This table records the mean nearest-neighbour distance and shear modulus obtained for 13 crystals of space group Im-3m. All values were calculated with PET-MAD-S 1.6 in UPET 0.3.1.

| crystal | mean nearest-neighbour distance (Å) | shear modulus (GPa) |
|---|---|---|
| Ti3W5 | 2.75 | 60 |
| Mg4Ag3Au | 2.85 | 31 |
| MgSc3Ag4 | 2.95 | 30 |
| Mg4AgAu3 | 2.84 | 29 |
| Ga3Ir4Si | 2.61 | 23 |
| La4Mg3Zn | 3.40 | 15 |
| Y3BiCl12 | 2.63 | 14 |
| Cs3RbCl4 | 3.55 | 12 |
| Cs4ZnCl6 | 2.85 | 10 |
| CsRb3Au4 | 3.57 | 8 |
| Cs3RbAu4 | 3.65 | 8 |
| Cs4Sn3PbI12 | 3.38 | 8 |
| Cs4SnPb3I12 | 3.41 | 7 |

The calculated shear modulus was highest for Ti3W5 (60 GPa) and lowest for Cs4SnPb3I12 (7 GPa). Shear modulus and mean nearest-neighbour distance tended to move in opposite directions: where the shear modulus was higher, the mean nearest-neighbour distance was mostly smaller. MgSc3Ag4 was an exception when compared with Y3BiCl12. Its shear modulus was higher, 30 GPa against 14 GPa, and yet its mean nearest-neighbour distance was larger, 2.95 Å against 2.63 Å. Mg4Ag3Au also departed from the tendency when compared with Ga3Ir4Si. Its shear modulus was higher (31 GPa against 23 GPa), but its mean nearest-neighbour distance was larger (2.85 Å against 2.61 Å). Of the entries, 6 contain caesium. Their mean shear modulus was 9 GPa, compared with 29 GPa for the others.